The table below gives Young's modulus and volume per atom for 13 crystals of space group Pmm2, calculated with PET-MAD-S 1.6 using UPET.

```
crystal,Young's modulus (GPa),volume per atom (Å³)
ZnGeCS,155.75,15.5
InSbAsP,53.67,24.1
Hg4TeSe3,33.21,31.2
CdGeCS,101.60,17.9
Ga4BiSb3,68.73,29.7
TiWGe2,163.55,15.7
SrZr2PbS6,50.61,25.8
Cd3Cu5,74.05,15.0
VWC2,535.64,9.9
InCu6Bi,85.60,14.9
Al5GaSb2As4,88.39,24.9
KYPt2P2,85.24,20.6
NbMo3C2N2,416.75,10.5
```

VWC2 has the highest Young's modulus in the table, at 535.64 GPa. The lowest Young's modulus belongs to Hg4TeSe3, at 33.21 GPa. The volume per atom and the Young's modulus mostly move in opposite directions: a larger volume per atom usually comes with a lower Young's modulus. CdGeCS and Cd3Cu5 go against this tendency. CdGeCS has the larger volume per atom of the two (17.9 Å³ against 15.0 Å³), yet its Young's modulus (101.60 GPa) is higher than that of Cd3Cu5 (74.05 GPa). Averaging the Young's modulus over the 4 crystals that contain carbon gives 302.44 GPa. The same average over the other crystals gives 78.12 GPa.